This memo reports the work function, density of states near the Fermi level and mean nearest-neighbour distance of 14 films with (100) faces. All values were calculated with r2SCAN+SOC using the unnamed code.

| crystal | crystal structure | film | work function (eV) | DOS within 0.2 eV of the Fermi level (states/eV per atom) | mean nearest-neighbour distance (Å) |
|---|---|---|---|---|---|
| BaAg2Ge2(100) | I4/mmm | 4.6 Å | 3.3 | 0.674 | 2.695 |
| VRh8(100) | I4/mmm | 8.0 Å | 4.4 | 1.139 | 2.571 |
| Zr2WSi2(100) | P4/mbm | 10.0 Å | 3.9 | 0.713 | 2.578 |
| YScSb(100) | P4/nmm | 6.4 Å | 3.5 | 1.269 | 3.057 |
| Cu2AgSn(100) | – | 7 Å, Cu at the surface | 4.5 | 0.406 | 2.639 |
| LaMg2Zn2(100) | I4/mmm | 6.5 Å | 3.3 | 0.757 | 2.741 |
| TiMo8(100) | I4/mmm | 9.4 Å | 4.1 | 0.751 | 2.611 |
| YCu2Si2(100) | I4/mmm | 7.9 Å | 4.2 | 0.383 | 2.459 |
| Ta4W(100) | I4/m | 3.6 Å | 4.1 | 1.320 | 2.666 |
| Zr2TaGe2(100) | P4/mbm | 3.5 Å | 3.9 | 1.252 | 2.748 |
| Ir2SeO3(100) | – | 9 Å, Se at the surface | 5.2 | 0.591 | 2.017 |
| ZnGaCuIr(100) | I-4m2 | 7.6 Å | 4.5 | 0.372 | 2.511 |
| Hf2In5(100) | P4/mbm | 10.2 Å | 3.8 | 0.655 | 2.964 |
| RuSn2(100) | I4/mcm | 6.4 Å | 4.1 | 0.317 | 2.647 |

As a rule, though not without exceptions, the crystals with the larger work function are those with the smaller mean nearest-neighbour distance. This does not hold for Cu2AgSn(100) and YCu2Si2(100). The work function is 4.5 eV for Cu2AgSn(100) and 4.2 eV for YCu2Si2(100), whereas the mean nearest-neighbour distance is 2.639 Å for Cu2AgSn(100) and 2.459 Å for YCu2Si2(100), so that the mean nearest-neighbour distance of Cu2AgSn(100) is larger.

A further exception concerns Ta4W(100) and Zr2WSi2(100): Ta4W(100) has the larger work function (4.1 eV against 3.9 eV), yet its mean nearest-neighbour distance (2.666 Å) is larger than that of Zr2WSi2(100) (2.578 Å). At 3.057 Å, the mean nearest-neighbour distance of YScSb(100) is the largest in this set. That of Ir2SeO3(100), at 2.017 Å, is the smallest.